## Maximum atomic spin moments of crystals of four elements

Below are the maximum atomic spin moments of 18 crystals of four elements. We calculated them with PBE, using PySCF. One column is different: the mean atomic mass is taken from the formula, not from the calculations.

<table>
<tr><th>crystal</th><th>structure</th><th>max. spin moment of an atom (μB)</th><th>mean atomic mass (u)</th></tr>
<tr><td>Ca2NbFeO6</td><td>P4/mmm</td><td>3.386</td><td>32</td></tr>
<tr><td>VWCl2F6</td><td>Fm-3m</td><td>2.920</td><td>42</td></tr>
<tr><td>BaSrMn2O6</td><td>P6_3/mmc</td><td>2.806</td><td>43</td></tr>
<tr><td>Sr3Fe2CuO6</td><td>P4/mmm</td><td>3.209</td><td>45</td></tr>
<tr><td>La2AlCoO6</td><td>P4/mmm</td><td>0.176</td><td>46</td></tr>
<tr><td>Mn2ZnCdS4</td><td>Pm</td><td>4.798</td><td>52</td></tr>
<tr><td>Mn3Fe3Sn2N2</td><td>P-4m2</td><td>2.589</td><td>60</td></tr>
<tr><td>Cu6PdRuN2</td><td>P4/mmm</td><td>1.550</td><td>62</td></tr>
<tr><td>MnZnNiSn</td><td>P4mm</td><td>3.665</td><td>74</td></tr>
<tr><td>ZnFeNiSn</td><td>P4mm</td><td>2.628</td><td>75</td></tr>
<tr><td>EuZn2SeC</td><td>P3m1</td><td>6.987</td><td>75</td></tr>
<tr><td>ZnCoNiSn</td><td>P4mm</td><td>0.787</td><td>75</td></tr>
<tr><td>Mn2ZnCdSe4</td><td>Pm</td><td>4.826</td><td>75</td></tr>
<tr><td>FeNiTeSe</td><td>P3m1</td><td>2.707</td><td>80</td></tr>
<tr><td>EuAgPdAs2</td><td>P4/nmm</td><td>6.955</td><td>103</td></tr>
<tr><td>LaGdGe2Sn2</td><td>I-4m2</td><td>7.324</td><td>113</td></tr>
<tr><td>EuPdPtAs2</td><td>P4/nmm</td><td>6.951</td><td>121</td></tr>
<tr><td>Ta3Ir4MoSi4</td><td>Pm</td><td>0.444</td><td>127</td></tr>
</table>

The maximum atomic spin moment ranges from 0.176 μB for La2AlCoO6 to 7.324 μB for LaGdGe2Sn2. These crystals show no clear relation between maximum atomic spin moment and mean atomic mass. A near match in maximum atomic spin moment (6.987 μB for EuZn2SeC, 6.951 μB for EuPdPtAs2) does not mean a near match in mean atomic mass. Here it is 75 u against 121 u. The mean maximum atomic spin moment is 6.964 μB for the 3 crystals that contain europium, and 2.921 μB for the rest.